### Results for niobium vacancies: defect formation energy, maximum shift of a host atom, outward shift of the neighbours and maximum atomic spin moment

Each of the 10 niobium vacancies in the table was calculated with PBEsol in VASP, and the rows give the resulting defect formation energy, maximum shift of a host atom, outward shift of the neighbours and maximum atomic spin moment.

<table>
<tr><th>crystal</th><th>crystal structure</th><th>defect</th><th>defect formation energy (eV)</th><th>max. shift of a host atom (Å)</th><th>mean outward shift of neighbours (Å)</th><th>max. spin moment of an atom (μB)</th></tr>
<tr><td>LiNbO3</td><td>R-3</td><td>Nb vacancy, cell of 39 atoms</td><td>16.6</td><td>0.543</td><td>0.334</td><td>0.804</td></tr>
<tr><td>NaLiTaNbO6</td><td>R3</td><td>Nb vacancy, cell of 39 atoms</td><td>17.2</td><td>0.549</td><td>0.314</td><td>0.715</td></tr>
<tr><td>YNbO4</td><td>P2/c</td><td>Nb vacancy, cell of 23 atoms</td><td>17.2</td><td>0.641</td><td>0.238</td><td>0.748</td></tr>
<tr><td>LuNbO4</td><td>P2/c</td><td>Nb vacancy, cell of 23 atoms</td><td>17.0</td><td>0.290</td><td>0.206</td><td>0.847</td></tr>
<tr><td>NbVO4</td><td>P-42_1m</td><td>Nb vacancy, cell of 23 atoms</td><td>4.9</td><td>0.324</td><td>0.136</td><td>1.116</td></tr>
<tr><td>TaNb2N3</td><td>R32</td><td>Nb vacancy, −1% biaxial strain in the (0001) plane, cell of 23 atoms</td><td>3.9</td><td>0.100</td><td>0.097</td><td>0.109</td></tr>
<tr><td>Li2TaNbO6</td><td>R-3</td><td>Nb vacancy, cell of 39 atoms</td><td>18.5</td><td>0.187</td><td>0.059</td><td>0.539</td></tr>
<tr><td>Na2TaNbO6</td><td>R-3</td><td>Nb vacancy, cell of 39 atoms</td><td>17.9</td><td>0.327</td><td>-0.031</td><td>0.531</td></tr>
<tr><td>NbCu3Se2S2</td><td>Cmm2</td><td>Nb vacancy, cell of 31 atoms</td><td>5.5</td><td>0.221</td><td>-0.134</td><td>0.105</td></tr>
<tr><td>RbNbO3</td><td>Amm2</td><td>Nb vacancy, cell of 29 atoms</td><td>12.7</td><td>1.690</td><td>-0.230</td><td>0.309</td></tr>
</table>

Crystals with a larger outward shift of the neighbours tend to have a larger maximum atomic spin moment as well. The tendency does not hold for the Nb vacancy in NaLiTaNbO6 compared with the Nb vacancy in NbVO4. With 0.314 Å its outward shift of the neighbours is larger than the 0.136 Å of the Nb vacancy in NbVO4, while its maximum atomic spin moment of 0.715 μB is smaller than 1.116 μB. For the 3 crystals that contain lithium, the outward shift of the neighbours averages 0.236 Å. The others average 0.040 Å. Of all crystals in the table, the Nb vacancy in LiNbO3 has the largest outward shift of the neighbours, at 0.334 Å, and the Nb vacancy in RbNbO3 the smallest, at -0.230 Å. The defects are neutral, and their energies are for atoms exchanged with the pure elements.